# Data on crystals with the zinc-blende structure: lattice parameter a, Young's modulus and maximum zone-centre phonon frequency without LO shift

The table below lists the lattice parameter a, Young's modulus and maximum zone-centre phonon frequency without LO shift of 13 crystals with the zinc-blende structure, calculated with PBE in ABINIT 10.8.3.

```
crystal   a (Å)  Young's modulus (GPa)  max. phonon at Γ, no LO shift (cm⁻¹)
AlSb     6.2243                   73.0                                 304.3
GaSb     6.2197                   70.0                                 209.5
CdSe     6.1989                   40.7                                 155.5
InAs     6.1934                   65.0                                 198.8
InP      5.9648                   79.2                                 284.5
GaAs     5.7470                   99.2                                 250.4
GaP      5.5107                  125.5                                 344.9
AlP      5.5068                  119.0                                 428.2
ZrC      5.0913                  100.0                                 510.9
SnC      5.0898                  208.2                                 532.6
GaN      4.5538                  255.9                                 517.7
BP       4.5506                  365.1                                 799.6
AlN      4.4066                  300.8                                 642.4
```

The Young's modulus ranges from 40.7 GPa for CdSe to 365.1 GPa for BP. In general, a higher Young's modulus goes with a higher maximum zone-centre phonon frequency without LO shift in this table, though not in every case. This does not hold for GaAs and AlSb. The Young's modulus of GaAs is higher (99.2 GPa against 73.0 GPa), while its maximum zone-centre phonon frequency without LO shift is lower (250.4 cm⁻¹ against 304.3 cm⁻¹). GaAs and ZrC have nearly the same Young's modulus (99.2 GPa and 100.0 GPa) but clearly different values of maximum zone-centre phonon frequency without LO shift (250.4 cm⁻¹ and 510.9 cm⁻¹).